## Table of mean nearest-neighbour distance and maximum zone-centre phonon frequency without LO shift for crystals of space group Pmm2

For 7 crystals of space group Pmm2, the mean nearest-neighbour distance and maximum zone-centre phonon frequency without LO shift were calculated with SevenNet-l3i5. The calculations were run in SevenNet, and the results are collected in the table.

| crystal | mean nearest-neighbour distance (Å) | max. phonon at Γ, no LO shift (cm⁻¹) |
|---|---|---|
| Ag3Pd3Sn2 | 2.83 | 164.77 |
| Zr2HfMoN4 | 2.24 | 519.28 |
| BaHf2SnO6 | 2.17 | 665.59 |
| NbPb2BiO6 | 2.10 | 826.20 |
| CsBiTeSe | 3.06 | 117.12 |
| BaZrSnPbO6 | 2.22 | 725.05 |
| Ba2NbBiO6 | 2.16 | 727.95 |

In general, the maximum zone-centre phonon frequency without LO shift is lower where the mean nearest-neighbour distance is larger. This does not hold for every pair. BaZrSnPbO6 has a larger mean nearest-neighbour distance than BaHf2SnO6 (2.22 Å against 2.17 Å), but a higher maximum zone-centre phonon frequency without LO shift (725.05 cm⁻¹ against 665.59 cm⁻¹). The largest mean nearest-neighbour distance in the table is found for CsBiTeSe (3.06 Å), the smallest for NbPb2BiO6 (2.10 Å).